# Crystals of three elements and their calculated minimum optical phonon frequency and band gap

For 13 crystals of three elements, the table reports minimum optical phonon frequency and band gap as obtained from calculations with PBE+D3(BJ). These calculations were carried out in the unnamed plane-wave code.

| crystal | structure | min. optical phonon at Γ (cm⁻¹) | band gap (eV) |
|---|---|---|---|
| GeSiC2 | P-6m2 | 48.15 | 1.345 |
| WTeSe | R3m | 140.29 | 0.743 |
| ZrPtS4 | P2/m | -119.67 | 0.582 |
| ZrPtSe4 | P2/c | -55.48 | 0.316 |
| CrMoS4 | P-6m2 | 37.89 | 0.224 |
| ZrGeTe | P4/nmm | 95.11 | 0.000 |
| ReMoS4 | Pm | 133.13 | 0.000 |
| PtPbS4 | P-3m1 | 31.41 | 0.000 |
| TaWS4 | Pmma | 23.22 | 0.000 |
| ZnGeN2 | P-6m2 | -221.79 | 0.000 |
| Bi3Te2O | P-3m1 | 19.55 | 0.000 |
| Sn2Se3S | P-6m2 | -44.38 | 0.000 |
| Hg2AsBr | R3m | 13.98 | 0.000 |

Knowing the band gap of a crystal in this table says little about its minimum optical phonon frequency. Of the crystals listed, WTeSe has the highest minimum optical phonon frequency, at 140.29 cm⁻¹. The lowest minimum optical phonon frequency belongs to ZnGeN2, at -221.79 cm⁻¹. A mean minimum optical phonon frequency of 84.98 cm⁻¹ is found for the 3 crystals that contain tellurium. The other crystals give a mean of -15.35 cm⁻¹.

Where a frequency in the table is negative, it should be read as imaginary. The structure is then not stable in this form.